This table lists the c-axis Drude plasma energy and c-axis product of resistivity and mean free path of 16 crystals of space group P4/nmm. All values were calculated with r2SCAN in the unnamed code.

| crystal | c-axis Drude plasma energy (eV) | c-axis product of resistivity and mean free path (×10⁻¹⁶ Ω m²) |
|---|---|---|
| NaSiSn | 0.9 | 211.84 |
| YTiGe | 1.9 | 36.52 |
| LaGaRu | 1.9 | 41.40 |
| YTiGa | 2.1 | 23.53 |
| TaVSi | 2.7 | 21.55 |
| TiVSi | 2.8 | 19.50 |
| TaWGe | 2.9 | 21.86 |
| VAu | 3.0 | 25.27 |
| NiPtGe | 3.2 | 35.40 |
| TiNbCu | 3.7 | 15.88 |
| AgPt | 4.4 | 16.41 |
| ZrTaN | 4.6 | 14.59 |
| AgPd | 6.1 | 12.32 |
| NbWC | 6.8 | 7.59 |
| MgAu | 7.1 | 11.22 |
| TaW | 7.1 | 7.97 |

Of the crystals listed, NaSiSn has the largest c-axis product of resistivity and mean free path (211.84 ×10⁻¹⁶ Ω m²) and NbWC the smallest (7.59 ×10⁻¹⁶ Ω m²). Across the table, a higher c-axis Drude plasma energy tends to go with a smaller c-axis product of resistivity and mean free path. Compare NiPtGe with TaVSi. Although NiPtGe has the higher c-axis Drude plasma energy (3.2 eV, against 2.7 eV), its c-axis product of resistivity and mean free path of 35.40 ×10⁻¹⁶ Ω m² is larger than the 21.55 ×10⁻¹⁶ Ω m² of TaVSi. A further exception is VAu. Its c-axis Drude plasma energy is higher than that of TiVSi (3.0 eV against 2.8 eV), but its c-axis product of resistivity and mean free path is larger (25.27 ×10⁻¹⁶ Ω m² against 19.50 ×10⁻¹⁶ Ω m²). If you separate the 3 crystals that contain silicon from the others, their mean c-axis product of resistivity and mean free path is 84.30 ×10⁻¹⁶ Ω m², against 20.77 ×10⁻¹⁶ Ω m² for the remainder.